# Worked example: effective hole mass and band gap of crystals of four elements

This table gives calculated values of effective hole mass and band gap for 6 crystals of four elements. The calculations were done with WC in PySCF. Note for beginners: the structures were not relaxed with the same method. That step was done beforehand with PBE. Bear in mind that the mean atomic mass needs no calculation of this kind, since it comes straight from the formula.

```
crystal,hole mass (mₑ),band gap (eV),mean atomic mass (u)
Cs4TaBiCl12 (R-3m),3.41,1.051,74.8
K2CdSiSe4 (I-4),1.66,1.853,66.8
Ba2TiSnO6 (Fm-3m),1.08,2.578,53.7
ZnAl2P2I2 (P1),0.67,0.798,62.2
TiSnPb2O6 (Pm),0.59,1.746,67.7
Tl2Cd2I3Cl3 (P-4m2),0.50,0.700,112.1
```

As a rule, crystals with a higher mean atomic mass have a smaller band gap, though there are exceptions. Compare TiSnPb2O6 with ZnAl2P2I2. Although TiSnPb2O6 has the higher mean atomic mass of the two (67.7 u and 62.2 u), its band gap of 1.746 eV is larger than the 0.798 eV of ZnAl2P2I2. The largest band gap in this table is that of Ba2TiSnO6, 2.578 eV, while the smallest is that of Tl2Cd2I3Cl3, 0.700 eV. A calculation like this says nothing about whether all of these crystals can be made. Some exist only on paper.